Table of lattice parameter a, maximum zone-centre phonon frequency without LO shift and minimum optical phonon frequency for crystals of space group P3m1 that contain selenium

Using SIESTA at the PBE level, the lattice parameter a, maximum zone-centre phonon frequency without LO shift and minimum optical phonon frequency were obtained for 10 crystals of space group P3m1 that contain selenium. They are listed below.

```json
[
  {"crystal": "Pb2TeSe", "a (Å)": 5.3919, "max. phonon at Γ, no LO shift (cm⁻¹)": 120.4, "min. optical phonon at Γ (cm⁻¹)": 28.2},
  {"crystal": "Hg2TeSe", "a (Å)": 4.5388, "max. phonon at Γ, no LO shift (cm⁻¹)": 170.3, "min. optical phonon at Γ (cm⁻¹)": 31.1},
  {"crystal": "HgCdSe2", "a (Å)": 4.4302, "max. phonon at Γ, no LO shift (cm⁻¹)": 175.5, "min. optical phonon at Γ (cm⁻¹)": 24.6},
  {"crystal": "Cd2TeSe", "a (Å)": 4.5423, "max. phonon at Γ, no LO shift (cm⁻¹)": 176.0, "min. optical phonon at Γ (cm⁻¹)": 31.7},
  {"crystal": "NiPdTeSe", "a (Å)": 3.9921, "max. phonon at Γ, no LO shift (cm⁻¹)": 181.6, "min. optical phonon at Γ (cm⁻¹)": 78.4},
  {"crystal": "ZnHgTeSe", "a (Å)": 4.3645, "max. phonon at Γ, no LO shift (cm⁻¹)": 182.2, "min. optical phonon at Γ (cm⁻¹)": 30.0},
  {"crystal": "ZnHgSe2", "a (Å)": 4.2750, "max. phonon at Γ, no LO shift (cm⁻¹)": 201.3, "min. optical phonon at Γ (cm⁻¹)": 35.2},
  {"crystal": "Zn2HgTe2Se", "a (Å)": 4.3612, "max. phonon at Γ, no LO shift (cm⁻¹)": 201.4, "min. optical phonon at Γ (cm⁻¹)": 23.1},
  {"crystal": "Zn3CdSe4", "a (Å)": 4.1261, "max. phonon at Γ, no LO shift (cm⁻¹)": 243.1, "min. optical phonon at Γ (cm⁻¹)": 31.5},
  {"crystal": "ZnCdSeS", "a (Å)": 4.1447, "max. phonon at Γ, no LO shift (cm⁻¹)": 275.1, "min. optical phonon at Γ (cm⁻¹)": 46.3}
]
```

The largest lattice parameter a belongs to Pb2TeSe (5.3919 Å) and the smallest to NiPdTeSe (3.9921 Å). There is a general tendency for the lattice parameter a to decrease as the maximum zone-centre phonon frequency without LO shift increases. Compare Zn2HgTe2Se with NiPdTeSe: the maximum zone-centre phonon frequency without LO shift is 201.4 cm⁻¹ and 181.6 cm⁻¹ respectively, so Zn2HgTe2Se has the higher maximum zone-centre phonon frequency without LO shift, yet its lattice parameter a is larger (4.3612 Å against 3.9921 Å).